**Calculated volume per atom, density and lattice parameter b of crystals of space group P2/m**

Using rev-vdW-DF2 as implemented in CP2K, the volume per atom, density and lattice parameter b were computed for 7 crystals of space group P2/m. The table summarizes these values.

```
crystal    volume per atom (Å³)  density (g/cm³)  b (Å)
ScNbS4                   20.569            3.580  3.520
TiPtS4                   18.900            5.436  3.493
ZrPtS4                   20.288            5.655  3.619
ZrTi2NbN4                10.505            6.637  3.089
HfPtS4                   20.065            6.921  3.598
TaPtSe4                  22.950            8.344  3.665
AgW3                     16.243           16.853  4.534
```

Among the crystals in the table, AgW3 has the highest density, at 16.853 g/cm³, and ScNbS4 the lowest, at 3.580 g/cm³. As a rule, though not without exceptions, the crystals whose lattice parameter b is larger are also those whose density is higher. A case that does not fit is that of ScNbS4 and ZrTi2NbN4. The lattice parameter b is 3.520 Å for ScNbS4 and 3.089 Å for ZrTi2NbN4, and the density is 3.580 g/cm³ and 6.637 g/cm³, so the crystal with the larger lattice parameter b here has the lower density. If the table is divided into the 4 crystals that contain sulfur and the others, the mean density of the two groups is 5.398 g/cm³ and 10.611 g/cm³ respectively. The series TiPtS4 5.436 g/cm³, ZrPtS4 5.655 g/cm³, HfPtS4 6.921 g/cm³ differs only in one element, taken from successive rows of the same group, and its density increases throughout.